## Computed lattice parameter b and lattice parameter a for crystals of space group Imma that contain tellurium

This brief covers 6 crystals of space group Imma that contain tellurium. Their lattice parameter b and lattice parameter a, as listed in the table, were calculated with r2SCAN in the unnamed plane-wave code.

| crystal | b (Å) | a (Å) |
|---|---|---|
| LiPTeO6 | 6.96 | 6.3672 |
| PtSnTe4 | 8.30 | 8.0665 |
| LiTaTeO6 | 7.24 | 7.2103 |
| BaCu2PbTe4 | 6.85 | 6.8364 |
| LiBiTeO6 | 7.34 | 7.2804 |
| HfSnTe4 | 8.34 | 7.9656 |

Crystals with a larger lattice parameter b tend to have a larger lattice parameter a as well. The tendency does not hold for LiPTeO6 compared with BaCu2PbTe4. Although the lattice parameter b of LiPTeO6 is larger, 6.96 Å as opposed to 6.85 Å, its lattice parameter a of 6.3672 Å is smaller than the 6.8364 Å of BaCu2PbTe4. Averaged over the 3 crystals that contain oxygen, the lattice parameter b is 7.18 Å. For the remaining crystals the mean is 7.83 Å.